# Worked example: minimum direct gaps of crystals that contain arsenic

For this exercise we take 11 crystals that contain arsenic and tabulate their minimum direct gaps, values that were calculated with HLE16 using VASP 6.6.1. Before these calculations, the structures were relaxed with r2SCAN, a different method. Only the mean atomic mass does not stem from the calculations, since the formula already determines it.

```
crystal       structure  minimum direct gap (eV)  mean atomic mass (u)
Al6SbAsP4          C222                    2.154                  40.2
Al5As3P2            R3m                    2.687                  42.2
Al4SbAs2P           R3m                    1.120                  51.3
CuPbAsO4            P-1                    2.874                  58.5
Ga6SbAsP4          C222                    1.276                  61.6
Ga5As3P2            R3m                    1.239                  63.5
Al2Ga3As5           R3m                    1.132                  63.8
FeAsSe           P2_1/c                    0.441                  69.9
Al2Ga4Sb3As3       P3m1                    0.180                  76.9
In6SbAsP4          C222                    0.523                  84.1
In5As3P2            R3m                    0.401                  86.1
```

The minimum direct gap is largest for CuPbAsO4, at 2.874 eV, and smallest for Al2Ga4Sb3As3, at 0.180 eV. There is a general tendency for the mean atomic mass to be lower in crystals whose minimum direct gap is larger, even if not every pair follows it. One exception is CuPbAsO4 compared with Al6SbAsP4. Its minimum direct gap of 2.874 eV exceeds the 2.154 eV of Al6SbAsP4, while its mean atomic mass of 58.5 u is higher than the 40.2 u of Al6SbAsP4. Consider Al5As3P2 2.687 eV, Ga5As3P2 1.239 eV, In5As3P2 0.401 eV. Here one element moves down its group while the rest stays the same, and the minimum direct gap drops with every step. These results say nothing about whether each crystal can be made in practice, and a few of them exist so far only on paper.